# Calculated maximum atomic spin moment and density of states near the Fermi level of crystals that contain nitrogen

Listed here are 7 crystals that contain nitrogen together with their maximum atomic spin moment and density of states near the Fermi level, which were computed with WC using FLEUR MaX-R8.1. The crystal structures used here had been relaxed beforehand with PBE. The mean atomic mass listed in the table is not a result of the calculations but follows directly from the chemical formula.

```
crystal    structure  max. spin moment of an atom (μB)  DOS within 0.2 eV of the Fermi level (states/eV per atom)  mean atomic mass (u)
TiCr4CN4        P3m1                               0.0                                                        0.7                 32.39
Zr2VN3        I4/mmm                               1.3                                                        0.5                 45.90
Nb3VN4         Pm-3m                               1.1                                                        0.6                 48.21
ZrHfCr2N4       P2/m                               2.1                                                        0.2                 53.72
Zr2HfVN4        P4mm                               1.4                                                        0.5                 58.49
HfCrCN        P4/mmm                               2.2                                                        0.5                 64.13
TaRu3N4        P-3m1                               0.0                                                        0.8                 67.52
```

The density of states near the Fermi level ranges from 0.2 states/eV per atom for ZrHfCr2N4 up to 0.8 states/eV per atom for TaRu3N4. In general, a larger maximum atomic spin moment goes along with a lower density of states near the Fermi level in this set. The tendency does not hold for every pair. HfCrCN has the larger maximum atomic spin moment (2.2 μB against 2.1 μB for ZrHfCr2N4), yet its density of states near the Fermi level of 0.5 states/eV per atom is higher than that of ZrHfCr2N4, at 0.2 states/eV per atom. The 3 crystals that contain zirconium have a mean density of states near the Fermi level of 0.4 states/eV per atom, while the remaining ones average 0.7 states/eV per atom.